For 17 crystals that contain carbon I calculated densities with PBE. The runs were done in VASP, and the results are in the table. Mean atomic mass comes from the formula alone, not from the calculations.

\begin{tabular}{lrrr}
\hline
crystal & structure & density (g/cm³) & mean atomic mass (u) \\
\hline
W2C & P-31m & 16.599 & 126.6 \\
Si2C & Cm & 2.915 & 22.7 \\
Si8GeSnC10 & P1 & 3.988 & 26.8 \\
Ti8V2C3N3 & P3m1 & 5.066 & 35.2 \\
TaMo3C4 & Cmmm & 10.088 & 64.6 \\
Ta2Si3C5 & P3m1 & 6.998 & 50.6 \\
ScTaInC & P-3m1 & 8.573 & 88.2 \\
SnPb4C3 & P-43m & 8.454 & 122.9 \\
Nb5MoB3C3 & P3m1 & 7.507 & 52.4 \\
Hf3SiCN3 & P4mm & 11.010 & 77.2 \\
ZrHf4C4O & R3m & 11.487 & 86.9 \\
NbMoCN & P4/mmm & 8.341 & 53.7 \\
HfSi5C6 & P3m1 & 4.757 & 32.6 \\
MgC6 & P6/mmm & 1.295 & 13.8 \\
CaV2C2 & P4mm & 3.469 & 33.2 \\
TaNb3C4 & P-6m2 & 7.968 & 63.5 \\
Hf3TaC4 & R-3m & 13.036 & 95.6 \\
\hline
\end{tabular}

Mean atomic mass tends to follow density: the entries with a higher density mostly show a higher mean atomic mass. Hf3SiCN3 and SnPb4C3 do not fit the tendency. The density of Hf3SiCN3 is higher (11.010 g/cm³ against 8.454 g/cm³), while its mean atomic mass is lower (77.2 u against 122.9 u). Volume per atom: 24.1 Å³ for SnPb4C3, 11.6 Å³ for Hf3SiCN3. With density equal to mean atomic mass over volume per atom, this difference is what makes SnPb4C3 less dense, even though its atoms are heavier.

Calculations of this kind don't show whether all of these crystals can be made. Some of them exist only on paper.